**Computed density and volume per atom across crystals that contain arsenic**

The table lists the density and volume per atom of 8 crystals that contain arsenic, calculated with MS1 in VASP. The column for mean atomic mass is derived from the formula, not from the calculations.

```json
[
  {"crystal": "ZrAs (P6_3/mmc)", "mean atomic mass (u)": 83, "density (g/cm³)": 6.790, "volume per atom (Å³)": 20.317},
  {"crystal": "SiPbAs2 (I-42d)", "mean atomic mass (u)": 96, "density (g/cm³)": 6.348, "volume per atom (Å³)": 25.187},
  {"crystal": "Ta2V2Si4As3P (I4mm)", "mean atomic mass (u)": 69, "density (g/cm³)": 7.778, "volume per atom (Å³)": 14.799},
  {"crystal": "In2AsP (P-4m2)", "mean atomic mass (u)": 84, "density (g/cm³)": 5.093, "volume per atom (Å³)": 27.349},
  {"crystal": "GePbAs2 (I-42d)", "mean atomic mass (u)": 107, "density (g/cm³)": 6.793, "volume per atom (Å³)": 26.260},
  {"crystal": "Ga3SbAs2 (I-4m2)", "mean atomic mass (u)": 80, "density (g/cm³)": 5.324, "volume per atom (Å³)": 24.994},
  {"crystal": "Be2SiSnSb2As2 (P1)", "mean atomic mass (u)": 70, "density (g/cm³)": 4.959, "volume per atom (Å³)": 23.366},
  {"crystal": "InAs (zinc blende)", "mean atomic mass (u)": 95, "density (g/cm³)": 5.463, "volume per atom (Å³)": 28.839}
]
```

The largest volume per atom in the table belongs to InAs, at 28.839 Å³, and the smallest volume per atom to Ta2V2Si4As3P, at 14.799 Å³. The mean atomic mass mostly increases with the volume per atom, so a larger volume per atom usually means a higher mean atomic mass. In2AsP and SiPbAs2 run against this tendency. In2AsP has the larger volume per atom of the two (27.349 Å³ against 25.187 Å³), yet its mean atomic mass is lower (84 u against 96 u). A further exception is found for InAs relative to GePbAs2. Its volume per atom of 28.839 Å³ is larger than the value of 26.260 Å³ for GePbAs2. Its mean atomic mass, however, is lower, at 95 u compared with 107 u. Averaged over the 3 crystals that contain silicon, the volume per atom is 21.117 Å³, against 25.552 Å³ for the rest.